We ran optB88-vdW calculations in SIESTA for 8 crystals that contain oxygen, and the table gives their transverse speed of sound, Young's modulus and band gap.

```
crystal         structure  transverse speed of sound (km/s)  Young's modulus (GPa)  band gap (eV)
SrTaO3   cubic perovskite                               3.4                    232            0.0
Si2CO6                 C2                               4.4                    145            6.1
Mg3ZnO4              Cmmm                               5.0                    260            3.3
SrCuO2             P4/mmm                               3.5                    170            0.0
KTaO3    cubic perovskite                               4.3                    314            2.0
SiO2             P4_2/mnm                               6.8                    466            4.9
Mg3ZnO4             Pm-3m                               5.1                    266            2.3
Zn3CdO4             Pm-3m                               3.1                    178            0.0
```

The transverse speed of sound and the band gap tend to rise together: a higher transverse speed of sound usually comes with a larger band gap. An exception appears with Mg3ZnO4 (Pm-3m) (transverse speed of sound 5.1 km/s, band gap 2.3 eV) and Si2CO6 (transverse speed of sound 4.4 km/s, band gap 6.1 eV): the crystal with the higher transverse speed of sound, Mg3ZnO4 (Pm-3m), has the smaller band gap.